### Band gaps of crystals of space group Pm

Calculated with PBE0 in VASP: band gaps for 12 crystals of space group Pm. Before these runs, each structure was relaxed with PBEsol. Mean atomic mass is not a calculated result. It follows from the formula. These results do not tell whether every crystal here can be made, and some exist only on paper.

| crystal | band gap (eV) | mean atomic mass (u) |
|---|---|---|
| VSbO5 | 2.45 | 36.10 |
| HfTi3O8 | 5.25 | 37.51 |
| HfTi2GeO8 | 5.31 | 39.57 |
| ZrHfTi2O8 | 5.12 | 41.12 |
| SiGe3Sn2N8 | 3.57 | 42.53 |
| TaNbO5 | 3.88 | 50.55 |
| Ta2NbSbO10 | 4.16 | 52.61 |
| Al2Ga2InAs3P2 | 2.40 | 59.49 |
| Zn5HgS6 | 3.21 | 59.99 |
| Zn3Cd2HgS6 | 2.89 | 67.83 |
| SiGe15 | 1.31 | 69.85 |
| Al3In5Sb6AsP | 1.38 | 93.22 |

HfTi2GeO8 has the largest band gap at 5.31 eV. SiGe15 has the smallest band gap at 1.31 eV. A higher mean atomic mass generally goes with a smaller band gap here, though not in every case. Compare Ta2NbSbO10 and VSbO5. Ta2NbSbO10 has a higher mean atomic mass (52.61 u vs 36.10 u), but its band gap is larger: 4.16 eV vs 2.45 eV. For the 3 crystals that contain hafnium, mean band gap is 5.23 eV. For all others it is 2.81 eV.